**Ionisation energy, electron affinity and minimum direct gap of films that contain gallium**

For 6 films that contain gallium, the ionisation energy, electron affinity and minimum direct gap were calculated with PBE, using SIESTA, and the results are collected in the following table. The geometries were not optimised in this step, having previously been relaxed with r2SCAN.

| crystal | crystal structure | film | ionisation energy (eV) | electron affinity (eV) | minimum direct gap (eV) |
|---|---|---|---|---|---|
| AlGa2Sb2As(11-20) | P3m1 | 4.2 Å | 4.93 | 3.438 | 1.62 |
| GaSb(110) | zinc blende | 4.4 Å | 4.68 | 3.628 | 1.44 |
| AlGaIn4As6(010) | Cm | 6.3 Å | 4.81 | 4.245 | 0.80 |
| Al4GaSb4As(010) | Cm | 8.7 Å | 4.74 | 3.862 | 0.90 |
| GaInBiAs(11-20) | R3m | 8.8 Å | 4.31 | 3.656 | 0.65 |
| AlGaO3(010) | Cc | 8.4 Å | 7.01 | 3.874 | 3.18 |

Of the crystals listed, AlGaO3(010) has the largest minimum direct gap, at 3.18 eV, and GaInBiAs(11-20) the smallest minimum direct gap, at 0.65 eV. A higher ionisation energy is, for the most part, accompanied by a larger minimum direct gap. AlGaIn4As6(010) departs from this tendency. Its ionisation energy is higher than that of GaSb(110) (4.81 eV against 4.68 eV), yet its minimum direct gap is smaller (0.80 eV against 1.44 eV).